## Table of maximum atomic spin moment, band gap on the k-point mesh and volume per atom, crystals that contain oxygen

Set: 7 crystals that contain oxygen. Quantities: maximum atomic spin moment, band gap on the k-point mesh and volume per atom. Source: PBE+U calculations in VASP. Gaps under 0.1 eV are given as zero.

| crystal | max. spin moment of an atom (μB) | gap on the k-point mesh (eV) | volume per atom (Å³) |
|---|---|---|---|
| CaV4Ag3O12 (Im-3) | 0.75 | 0.0 | 10.87 |
| Cs2CrGe3O9 (P-1) | 2.12 | 1.2 | 15.85 |
| MnHg2As2O9 (I4cm) | 2.82 | 0.1 | 16.33 |
| Y2Mn3Ag2O10 (I4/mmm) | 3.18 | 0.0 | 11.69 |
| LiV4Fe3O12 (R-3) | 3.70 | 0.7 | 10.33 |
| V2Fe2Sb2O9 (P2_1/c) | 4.29 | 1.7 | 13.98 |
| CsNaMnO2 (Cccm) | 4.48 | 1.8 | 18.24 |

In most cases, where the maximum atomic spin moment is larger, the band gap on the k-point mesh is larger. Not all pairs follow the trend. Y2Mn3Ag2O10 has a larger maximum atomic spin moment than Cs2CrGe3O9 (3.18 μB vs. 2.12 μB). Its band gap on the k-point mesh is smaller, though: 0.0 eV vs. 1.2 eV.